The following table lists 12 crystals of space group C2 together with their effective electron mass and band gap, values that were obtained from r2SCAN calculations carried out in VASP.

```
crystal,electron mass (mₑ),band gap (eV)
ZnCd6Hg3Te8Se2,0.049,0.5
HfSi3Ge2N8,0.446,2.5
Mg3ZnC4N8,0.736,4.3
Si3Ge3N8,0.370,3.5
ZrSi3Ge2N8,0.455,2.4
ScIn3Bi2N6,0.281,0.7
Sc2In2As3F3,0.217,0.5
Sc2In2P3F3,0.284,0.7
Sn2TeS3,0.351,1.8
ZrSnO4,0.746,3.3
ZnSiSbAs,0.099,0.7
Zn2Cd3Sn3O8,0.908,1.0
```

In most cases, a crystal whose band gap is larger than that of another also has the larger effective electron mass of the two, though some pairs depart from this pattern. Si3Ge3N8 runs against this tendency: its band gap of 3.5 eV is larger than that of Zn2Cd3Sn3O8 (1.0 eV), yet its effective electron mass, 0.370 mₑ, is smaller than the 0.908 mₑ found for Zn2Cd3Sn3O8.

Calculations like these leave open whether all of the crystals can be produced, and a number of them have so far existed only on paper.